## Computed elastic constant C11 and band gap of crystals of space group P6_3mc

For 7 crystals of space group P6_3mc, the table gives elastic constant C11 and band gap. The values come from r2SCAN calculations run in VASP 6.6.1.

| crystal | C11 (GPa) | band gap (eV) |
|---|---|---|
| Si2GeC3 | 488 | 2.07 |
| Si2SnC3 | 392 | 1.36 |
| Ga4SbP3 | 148 | 0.86 |
| Ga4SbAs3 | 129 | 0.49 |
| SiSn | 126 | 0.61 |
| HgS | 78 | 0.00 |
| KSnAs | 61 | 0.68 |

Crystals with a larger band gap mostly have a higher elastic constant C11 as well. KSnAs and Ga4SbAs3 go against this: KSnAs has the larger band gap of the two (0.68 eV against 0.49 eV), yet its elastic constant C11 is lower, 61 GPa against 129 GPa.